Table: Young's modulus, electronic permittivity and effective electron mass for crystals of space group C2/m

For 16 crystals of space group C2/m I calculated the Young's modulus, electronic permittivity and effective electron mass with PBEsol, using VASP 6.6.1, and the following table sets out the results.

| crystal | Young's modulus (GPa) | electronic relative permittivity | electron mass (mₑ) |
|---|---|---|---|
| KNa2N9 | 15.7 | 2.335 | 1.22 |
| Na3Li3Br2Cl4 | 40.8 | 2.921 | 0.38 |
| CaMgC2N4 | 61.0 | 3.455 | 0.66 |
| Ca2MgC3N6 | 62.6 | 3.449 | 0.62 |
| Mg2ZnC3N6 | 75.2 | 3.858 | 0.96 |
| Na3Sc2InS6 | 81.8 | 6.290 | 0.64 |
| Sr2PtSO6 | 89.4 | 3.914 | 0.79 |
| Li2HF | 108.3 | 2.790 | 0.70 |
| Sc2AlAg3O6 | 125.7 | 6.128 | 0.55 |
| Ca2BiSbO6 | 138.7 | 5.044 | 0.57 |
| YAl2Cu3O6 | 163.7 | 5.621 | 0.65 |
| Mg3ZnO4 | 266.5 | 3.595 | 0.31 |
| Sc2GaIn3N6 | 272.1 | 9.545 | 0.21 |
| YAl2InN4 | 304.0 | 7.765 | 0.49 |
| ScAl2In3N6 | 309.6 | 8.071 | 0.20 |
| Si3GeO8 | 460.4 | 3.666 | 0.44 |

On the whole, crystals with a higher Young's modulus also have a higher electronic permittivity, though the rule is not strict. Not every pair fits. For Mg3ZnO4 and Na3Sc2InS6 the Young's modulus is 266.5 GPa and 81.8 GPa, the electronic permittivity 3.595 and 6.290, so Mg3ZnO4 has the lower electronic permittivity in spite of its higher Young's modulus. If we sort the table by Young's modulus, KNa2N9 comes at one end with 15.7 GPa and Si3GeO8 at the other with 460.4 GPa. Splitting the table into the 3 crystals that contain sodium and the rest, I find mean values of Young's modulus of 46.1 GPa and 187.5 GPa.